## Formation energy, lattice parameter a and density of crystals with the Heusler structure

MACE 0.3.16 calculations at the MACE-MPA-0 level supplied the formation energy, lattice parameter a and density of the 11 crystals with the Heusler structure collected here. The mean atomic mass column is read off the formula, not computed in the runs.

```
crystal,formation energy (eV/atom),mean atomic mass (u),a (Å),density (g/cm³)
Li2LaGa,-0.27,55.6,6.871,4.56
BeCo2Si,-0.60,38.7,5.351,6.72
LiGa2Pd,-0.53,63.2,6.182,7.11
ScNi2Sn,-0.56,70.3,6.258,7.62
LuYIn2,-0.45,123.4,7.484,7.82
BeGaCo2,-0.30,49.2,5.506,7.82
TiZn2Pd,-0.38,71.3,6.186,8.00
InNi2Sb,0.03,88.5,6.401,8.96
TmLuIn2,-0.42,143.4,7.439,9.26
MnCuPd2,-0.23,82.8,6.123,9.59
FeCoPt2,-0.01,126.2,6.083,14.90
```

- A higher density generally goes with a higher mean atomic mass here, although individual crystals may not follow it.
- One pair that goes against it is BeGaCo2 and LiGa2Pd. Although BeGaCo2 has the higher density, 7.82 g/cm³ compared with 7.11 g/cm³, its mean atomic mass of 49.2 u is lower than the 63.2 u of LiGa2Pd.
- LiGa2Pd has heavier atoms than BeGaCo2, yet it is the less dense crystal. The explanation lies in the volume per atom, 14.76 Å³ for LiGa2Pd and 10.43 Å³ for BeGaCo2. Dividing the mean atomic mass by this larger volume gives LiGa2Pd the lower density.